# Results for crystals that contain tin: elastic constant C13 and Young's modulus

Using GPAW 26.7.0 at the PBEsol level, we calculated the elastic constant C13 and Young's modulus of 8 crystals that contain tin. The values are listed below.

```
crystal              C13 (GPa)  Young's modulus (GPa)
Si9Sn (I-4)               58.4                    138
Zn2GeSnP4 (I-4)           58.2                    113
Si3Sn (P-4m2)             52.5                    117
Si4Ge5Sn (I-4)            50.2                    124
MgSnAs2 (I-42d)           42.2                     57
CdSnSb2 (I-42d)           35.7                     49
SnPb2SeS2 (I4/mmm)        13.9                     78
SnPb3Te3Se (P4/mmm)        6.1                     71
```

The Young's modulus and the elastic constant C13 broadly move together. A crystal with a higher Young's modulus will usually have a higher elastic constant C13, though not always. Si4Ge5Sn and Zn2GeSnP4 go against this tendency. The Young's modulus is higher for Si4Ge5Sn (124 GPa) than for Zn2GeSnP4 (113 GPa), whereas the elastic constant C13 of Si4Ge5Sn, 50.2 GPa, is lower than that of Zn2GeSnP4, 58.2 GPa.